**Results for films that contain nitrogen: surface energy, band gap and mean nearest-neighbour distance**

Calculations with r2SCAN+D4 in the unnamed plane-wave code yield the surface energy, band gap and mean nearest-neighbour distance of 11 films that contain nitrogen, which the table collects.

```
crystal,crystal structure,film,surface energy (J/m²),band gap (eV),mean nearest-neighbour distance (Å)
Ga3AlN4(010),C2/m,4.5 Å,2.981,0.000,2.0200
CsCN(010),Amm2,14.4 Å,0.186,4.795,1.8639
Al2BN3(100),Cmc2_1,8.9 Å,3.120,3.212,1.6807
Si3N4(0001),P6_3/m,4.4 Å,3.362,1.687,1.6594
Zn2GaNO2(100),Cmc2_1,9.6 Å,1.137,1.904,1.9053
Ga5AsP3N(100),Imm2,3.8 Å,0.772,0.915,2.1737
In3P2N(11-20),P3m1,5.9 Å,0.781,0.786,2.3176
AlN(11-20),wurtzite,7.8 Å,2.728,3.329,1.8320
InAlN2(11-20),R-3m,6.2 Å,2.111,0.000,1.9571
Ga2PN(11-20),P3m1,7.0 Å,0.577,1.422,1.9933
Sr2NF(001),Fd-3m,13.2 Å,0.605,1.193,2.5545
```

The band gap and the mean nearest-neighbour distance mostly move in opposite directions: crystals with a larger band gap usually show a smaller mean nearest-neighbour distance. Compare Sr2NF(001) and InAlN2(11-20): the first has the larger band gap, 1.193 eV against 0.000 eV, but its mean nearest-neighbour distance is larger, 2.5545 Å against 1.9571 Å. CsCN(010) and Si3N4(0001) form a second exception: CsCN(010) has the larger band gap (4.795 eV against 1.687 eV), yet its mean nearest-neighbour distance is larger (1.8639 Å against 1.6594 Å).